Each row of the table is one of 15 crystals that contain arsenic, with its Young's modulus and entropy at 298 K as obtained from PET-OMAD-S calculations in UPET 0.3.1.

| crystal | structure | Young's modulus (GPa) | entropy at 298 K (J/(K·mol of atoms)) |
|---|---|---|---|
| Pd3PtAs8 | R-3 | 158 | 30.8 |
| RuAsS | P2_1/c | 249 | 23.3 |
| Li2Zn2AsP | P-4m2 | 113 | 27.4 |
| InAsO4 | I4_1/a | 136 | 18.7 |
| Al4Sb3As | P-43m | 77 | 31.8 |
| Al4SbAs3 | I-42m | 88 | 29.6 |
| In3SbAs2 | I-4m2 | 57 | 41.4 |
| Al2InSbAs2 | I-4m2 | 74 | 33.7 |
| Ta4AsP3 | C2 | 266 | 26.6 |
| PdAsSe | P2_13 | 97 | 34.7 |
| AlB2AsP2 | I-4m2 | 181 | 16.6 |
| NbAs | WC type | 219 | 28.4 |
| SrAs2O6 | P-31m | 148 | 17.7 |
| VAs | NiAs type | 240 | 26.1 |
| Li4Zn4As3P | P-43m | 107 | 28.7 |

- In this table, a higher entropy at 298 K mostly goes along with a lower Young's modulus.
- One exception is Ta4AsP3 compared with AlB2AsP2: its entropy at 298 K is higher, 26.6 J/(K·mol of atoms) against 16.6 J/(K·mol of atoms), but its Young's modulus of 266 GPa is higher than the 181 GPa of AlB2AsP2.
- Likewise, NbAs has a higher entropy at 298 K than InAsO4 (28.4 J/(K·mol of atoms) and 18.7 J/(K·mol of atoms)), while its Young's modulus is higher than that of InAsO4 (219 GPa and 136 GPa).